Calculated longitudinal speed of sound and density of crystals of space group R-3m that contain oxygen

Each row gives the longitudinal speed of sound and density of one of 12 crystals of space group R-3m that contain oxygen, as calculated with PET-OMat-S in UPET 0.3.1.

```
crystal     longitudinal speed of sound (km/s)  density (g/cm³)
Zn2Ni3O5                                  6.52            6.606
Cu2SO                                     5.51            6.181
Mg2ZnCdO4                                 6.56            5.600
AuPO2                                     4.32            8.074
CuRhO2                                    5.39            6.873
Na2MgMn3O8                                6.79            3.776
Fe2Co3NiO8                                7.04            5.643
Li2Cr3SO8                                 7.45            3.770
CaPd4O8                                   4.88            5.220
Li3Fe3PdO8                                6.05            4.580
CuAg2O2                                   4.26            8.291
EuMnO2                                    4.83            7.120
```

Density ranges from 3.770 g/cm³ for Li2Cr3SO8 to 8.291 g/cm³ for CuAg2O2. The tendency is clear but not strict: a higher density usually means a lower longitudinal speed of sound. The tendency fails for Zn2Ni3O5 and CaPd4O8. Although Zn2Ni3O5 has the higher density (6.606 g/cm³ against 5.220 g/cm³), its longitudinal speed of sound is higher (6.52 km/s against 4.88 km/s). The mean density is 7.115 g/cm³ among the 3 crystals that contain copper and 5.599 g/cm³ among the rest.